## Films with (110) faces: work function and density of states near the Fermi level

Here you find 8 films with (110) faces with their work function and density of states near the Fermi level, all calculated with PBEsol using SIESTA 5.4.2.

| crystal | crystal structure | film | work function (eV) | DOS within 0.2 eV of the Fermi level (states/eV per atom) |
|---|---|---|---|---|
| Mn2RuSi(110) | F-43m | 4.0 Å | 4.478 | 1.18 |
| V(110) | bcc | 10.5 Å | 4.456 | 1.59 |
| Nb(110) | bcc | 13.9 Å | 4.183 | 1.35 |
| ScTaGa2As2(110) | F222 | 4.4 Å | 4.135 | 0.44 |
| RhPb(110) | CsCl type | 7.0 Å | 4.070 | 0.72 |
| LiAl(110) | Fd-3m | 11.2 Å | 3.779 | 0.24 |
| HfCo(110) | – | 9 Å, Hf at the surface | 3.626 | 0.68 |
| ZrCrN2(110) | P4/mmm | 8.8 Å | 2.759 | 0.35 |

No crystal in the table has a density of states near the Fermi level above that of V(110) (1.59 states/eV per atom) or below that of LiAl(110) (0.24 states/eV per atom). On the whole, work function rises with density of states near the Fermi level in this table, though not in every case. Compare V(110) with Mn2RuSi(110): with density of states near the Fermi level values of 1.59 states/eV per atom and 1.18 states/eV per atom, the density of states near the Fermi level of V(110) is higher. Its work function, however, is smaller, at 4.456 eV against 4.478 eV.